### Table of mean nearest-neighbour distance, energy above the bulk and minimum direct gap for sheets that contain selenium

The table lists 10 sheets that contain selenium together with their mean nearest-neighbour distance, energy above the bulk and minimum direct gap. All values were calculated with r2SCAN+D3(BJ) in VASP 6.6.1.

```
crystal,form,mean nearest-neighbour distance (Å),energy above the bulk (J/m²),minimum direct gap (eV)
Ga2In2SeS3,single layer,2.39,0.3,2.486
GaIn5Se6,2 layers,2.59,0.3,1.518
Hf2TeSe2S,single layer,2.63,0.3,0.515
GeSeS,2 layers,2.46,0.3,0.801
ZrHf3Se8,single layer,2.67,0.3,0.935
Hf4TiSe10,2 layers,2.63,0.4,0.395
ScAlSe3,single layer,2.45,0.4,1.590
TiPtTe2Se2,single layer,2.57,0.4,0.809
W3MoSeS7,single layer,2.41,0.4,1.841
WSe2,single layer,2.53,0.5,1.690
```

For ZrHf3Se8 the mean nearest-neighbour distance is 2.67 Å, the largest value in the table. For Ga2In2SeS3 it is 2.39 Å, the smallest value. Next we compare the mean nearest-neighbour distance with the minimum direct gap. Crystals with a larger mean nearest-neighbour distance mostly have a smaller minimum direct gap. GaIn5Se6 and GeSeS run against this tendency. Although GaIn5Se6 has the larger mean nearest-neighbour distance (2.59 Å, compared with 2.46 Å for GeSeS), its minimum direct gap of 1.518 eV is larger than the 0.801 eV of GeSeS.